### Ionisation energy, electron affinity and band gap for a set of films that contain germanium

I ran PBE calculations in VASP for 13 films that contain germanium, and the table below gives the ionisation energy, electron affinity and band gap that came out of them.

| crystal | crystal structure | film | ionisation energy (eV) | electron affinity (eV) | band gap (eV) |
|---|---|---|---|---|---|
| Ge5Te4S(010) | Cm | 8.3 Å | 4.8 | 4.0 | 0.81 |
| GeTe(100) | Pnma | 18.0 Å | 4.3 | 3.7 | 0.63 |
| Ge5Sn(11-20) | P3m1 | 4.2 Å, H-capped | 5.0 | 3.4 | 1.59 |
| Ge2SnPb(11-20) | R3m | 4.5 Å | 4.4 | 4.1 | 0.27 |
| SiGe2Sn(100) | C2/m | 6.8 Å, H-capped | 4.4 | 4.2 | 0.17 |
| SiGeSn2(110) | C2/m | 18.3 Å, H-capped | 4.5 | 4.2 | 0.29 |
| SiGe(11-20) | R3m | 13.9 Å, H-capped | 4.5 | 3.7 | 0.83 |
| MgGeO3(001) | C2/c | 10.3 Å | 6.6 | 4.5 | 2.14 |
| Si4GeSn(100) | Imm2 | 8.1 Å, H-capped | 4.5 | 3.6 | 0.93 |
| GeSn2Te2Se(010) | P2_1/m | 8.7 Å | 4.6 | 4.0 | 0.59 |
| GeO2(100) | rutile | 15.6 Å | 8.2 | 6.6 | 1.63 |
| SiGe3Sn2(11-20) | P3m1 | 6.4 Å, H-capped | 4.7 | 3.7 | 1.04 |
| TiGeO4(100) | Cmmm | 16.2 Å | 7.5 | 6.3 | 1.18 |

The band gap follows the ionisation energy fairly well, in the sense that crystals whose ionisation energy is higher mostly have a larger band gap too. Not every pair fits, though. Ge5Te4S(010) has an ionisation energy of 4.8 eV and Si4GeSn(100) one of 4.5 eV, so Ge5Te4S(010) is the one with the higher ionisation energy, and still its band gap of 0.81 eV is smaller than the 0.93 eV of Si4GeSn(100).